For 7 crystals that contain magnesium, volume per atom, density and formation energy were calculated with MACE-MPA-0 in MACE 0.3.16 and are tabulated below. The column of mean atomic mass follows directly from each formula.

<table>
<tr><th>crystal</th><th>volume per atom (Å³)</th><th>mean atomic mass (u)</th><th>density (g/cm³)</th><th>formation energy (eV/atom)</th></tr>
<tr><td>MgZn3S4 (Pmm2)</td><td>20.922</td><td>44</td><td>3.459</td><td>−0.960</td></tr>
<tr><td>MgZn5S6 (P3m1)</td><td>20.723</td><td>45</td><td>3.630</td><td>−0.910</td></tr>
<tr><td>SrMgO4 (P2_1/c)</td><td>12.540</td><td>29</td><td>3.882</td><td>−1.901</td></tr>
<tr><td>MgZn2GeO4 (P3m1)</td><td>13.428</td><td>36</td><td>4.509</td><td>−1.674</td></tr>
<tr><td>MgCuO2 (Cmme)</td><td>9.806</td><td>30</td><td>5.074</td><td>−1.739</td></tr>
<tr><td>BaMgZrHfO6 (I-4)</td><td>13.628</td><td>53</td><td>6.426</td><td>−3.200</td></tr>
<tr><td>MgBi2O5 (Cmcm)</td><td>16.197</td><td>65</td><td>6.693</td><td>−1.529</td></tr>
</table>

A larger volume per atom tends to go with a higher formation energy. The trend does not hold for BaMgZrHfO6 and MgCuO2: with a larger volume per atom (13.628 Å³ against 9.806 Å³), BaMgZrHfO6 has a lower formation energy (−3.200 eV/atom against −1.739 eV/atom). The 3 crystals that contain zinc have a mean volume per atom of 18.358 Å³, against 13.043 Å³ for the rest. Among these crystals, MgZn3S4 shows the largest volume per atom and MgCuO2 the smallest, with 20.922 Å³ and 9.806 Å³.